For this report I calculated the mean nearest-neighbour distance, Poisson's ratio, elastic constant C44 and density of 16 crystals that contain silicon, using MACE-MPA-0 in MACE, and the results are gathered in the table below.

| crystal | structure | mean nearest-neighbour distance (Å) | Poisson's ratio | C44 (GPa) | density (g/cm³) |
|---|---|---|---|---|---|
| SiO2 | rutile | 1.779 | 0.2098 | 226.6 | 4.095 |
| ScNbSi2O8 | I-4m2 | 1.720 | 0.3101 | 78.5 | 4.112 |
| LaNbSi2O8 | I-4m2 | 1.761 | 0.3486 | 43.6 | 4.698 |
| HfSi4C5 | I-4 | 1.933 | 0.3103 | 114.6 | 5.021 |
| ZnAg2SiSe4 | I-4 | 2.430 | 0.3738 | 14.5 | 5.205 |
| Si4Ge2PbC3 | P3m1 | 2.146 | 0.3153 | 11.7 | 5.333 |
| Co2Ni2PtSi10 | R3m | 2.328 | 0.3724 | 42.3 | 5.712 |
| FeSiAs | half-Heusler | 2.390 | 0.4616 | 6.0 | 6.272 |
| ZrCo6Si6 | P6/mmm | 2.373 | 0.2772 | 90.6 | 6.499 |
| ZrHfSiGeO8 | I-4 | 1.802 | 0.3166 | 72.3 | 6.622 |
| Ni3Si2Ge | Pmm2 | 2.360 | 0.3323 | 85.2 | 6.987 |
| Mn2GaCo4Si | R-3m | 2.407 | 0.2698 | 86.7 | 8.065 |
| HfVSiC | R3m | 2.252 | 0.3094 | 52.4 | 8.153 |
| Pd6Si2Ge | P-6 | 2.502 | 0.3618 | 77.1 | 9.573 |
| Fe2PtSi | F-43m | 2.557 | 0.4200 | 66.4 | 10.803 |
| HfTa2SiC2 | P-3m1 | 2.298 | 0.3347 | 51.2 | 12.056 |

The elastic constant C44 is highest for SiO2, at 226.6 GPa, and lowest for FeSiAs, at 6.0 GPa. There is a general tendency for the elastic constant C44 to be lower where the Poisson's ratio is higher. One exception concerns Fe2PtSi and Si4Ge2PbC3. The Poisson's ratio is higher for Fe2PtSi (0.4200) than for Si4Ge2PbC3 (0.3153), while the elastic constant C44 of Fe2PtSi, at 66.4 GPa, is higher than that of Si4Ge2PbC3, at 11.7 GPa. A further exception is found with Ni3Si2Ge and HfVSiC. Here Ni3Si2Ge has the higher Poisson's ratio (0.3323 against 0.3094), yet its elastic constant C44 is higher than that of HfVSiC (85.2 GPa against 52.4 GPa). Taking the 4 crystals that contain oxygen on their own gives a mean elastic constant C44 of 105.2 GPa, while the rest of the table averages 58.2 GPa. HfSi4C5 and Si4Ge2PbC3 have almost the same Poisson's ratio (0.3103 and 0.3153), but their elastic constant C44 differs clearly, at 114.6 GPa and 11.7 GPa.